Computed maximum zone-centre phonon frequency without LO shift, volume per atom and minimum direct gap of crystals that contain arsenic

The following maximum zone-centre phonon frequency without LO shift, volume per atom and minimum direct gap of 14 crystals that contain arsenic were calculated with the unnamed code at the PBE+D3(BJ) level.

| crystal | max. phonon at Γ, no LO shift (cm⁻¹) | volume per atom (Å³) | minimum direct gap (eV) |
|---|---|---|---|
| SrPbAsI (Pmm2) | 178.08 | 45.2 | 1.1 |
| SbAsTe2Se (R3m) | 197.89 | 27.5 | 0.3 |
| CuAsBr4 (C2/m) | 221.68 | 26.0 | 0.3 |
| TaAsBr8 (P2/m) | 246.69 | 29.7 | 0.6 |
| LiAsI4 (C2/m) | 257.62 | 32.3 | 1.5 |
| Sb2As2Te3S3 (C2/m) | 260.55 | 25.5 | 0.2 |
| LiAsBr4 (C2/m) | 288.35 | 26.2 | 2.2 |
| TiAsCl (P3m1) | 318.48 | 20.5 | 0.9 |
| Al2SbAs (P3m1) | 359.71 | 25.8 | 0.4 |
| LiAsF4 (C2/m) | 451.69 | 13.1 | 3.2 |
| LiAsO2 (P3m1) | 699.93 | 13.0 | 2.3 |
| AsPO4 (Pnma) | 1217.85 | 12.9 | 4.9 |
| GaB3AsN3 (Pmm2) | 1298.27 | 12.1 | 0.9 |
| AsH4F (Cmc2_1) | 3289.25 | 24.7 | 4.9 |

The volumes per atom span 12.1 Å³ (GaB3AsN3) to 45.2 Å³ (SrPbAsI). Crystals with a higher maximum zone-centre phonon frequency without LO shift mostly have a smaller volume per atom, though not without exception. Compare AsH4F with LiAsO2: the maximum zone-centre phonon frequency without LO shift is 3289.25 cm⁻¹ against 699.93 cm⁻¹, while the volume per atom is 24.7 Å³ against 13.0 Å³, so the volume per atom of AsH4F is larger despite its higher maximum zone-centre phonon frequency without LO shift.